**Calculated Debye temperature and longitudinal speed of sound for a set of crystals that contain tellurium**

For 10 crystals that contain tellurium, Debye temperature and longitudinal speed of sound were calculated with r2SCAN+rVV10 in the unnamed code and are tabulated below.

| crystal | structure | elastic Debye temperature (K) | longitudinal speed of sound (km/s) |
|---|---|---|---|
| Sr2CuTeO6 | I4/m | 439.0 | 5.9 |
| VTe2 | Pa-3 | 289.6 | 4.3 |
| Zn2TeSe | P3m1 | 247.2 | 4.1 |
| SnTe | rock salt | 231.3 | 3.7 |
| Sn3PbTe4 | Pm-3m | 217.7 | 3.6 |
| GeTe | R3m | 236.3 | 3.5 |
| SnPbTe2 | P4/mmm | 205.7 | 3.4 |
| Cd2TeSe | P3m1 | 162.9 | 3.4 |
| TaCu3Te4 | P-43m | 209.4 | 3.2 |
| PbTe | rock salt | 186.4 | 3.2 |

Where the longitudinal speed of sound is higher, the Debye temperature is usually higher too. Counter to this, the Debye temperature of Cd2TeSe (162.9 K) is lower than that of TaCu3Te4 (209.4 K), although Cd2TeSe has the higher longitudinal speed of sound (3.4 km/s against 3.2 km/s). The Debye temperature is highest for Sr2CuTeO6, at 439.0 K, and lowest for Cd2TeSe, at 162.9 K.